## Crystals of space group P4/mmm that contain molybdenum: volume per atom and density

Here you find calculated volume per atom and density for 18 crystals of space group P4/mmm that contain molybdenum. The method is PBE, and the program is VASP 6.6.1. The mean atomic mass is taken from the formula. It is not a result of the calculations.

```
crystal,volume per atom (Å³),mean atomic mass (u),density (g/cm³)
MoTeO6,13.847,40,4.790
MoTe2O9,14.055,41,4.875
Sr2TiMoO6,12.511,42,5.509
TiMoN2,9.893,43,7.211
LaCuMo2O6,12.430,49,6.551
Ta2VMoSi8,13.994,61,7.253
Al5AgWMo,15.575,65,6.964
MoSiGe,14.476,66,7.520
Nb3Co12Mo,11.837,68,9.486
WMoN2,10.272,77,12.440
NiMo,13.211,77,9.719
Co6WMo,11.565,79,11.368
MoTeSe6,36.007,87,4.020
TiMo5,15.816,88,9.232
ZrRu2Mo,16.329,97,9.898
TaMo3,16.319,117,11.926
TaMo,16.931,138,13.579
W3Mo,15.910,162,16.894
```

W3Mo has the highest density in the table, with 16.894 g/cm³. MoTeSe6 has the lowest density, with 4.020 g/cm³. Crystals with a higher mean atomic mass tend to have a higher density as well. Compare MoTeSe6 (mean atomic mass 87 u, density 4.020 g/cm³) with Ta2VMoSi8 (mean atomic mass 61 u, density 7.253 g/cm³). MoTeSe6 has the higher mean atomic mass, yet the lower density. The volume per atom is 36.007 Å³ for MoTeSe6 and 13.994 Å³ for Ta2VMoSi8. This explains why MoTeSe6 is less dense, even with heavier atoms. Density is mass per atom divided by volume per atom. For MoTeSe6 and TiMo5, the mean atomic mass is close: 87 u versus 88 u. The density is not close: 4.020 g/cm³ versus 9.232 g/cm³.

Volumes from PBE are usually a little too large. So the densities are a little too low.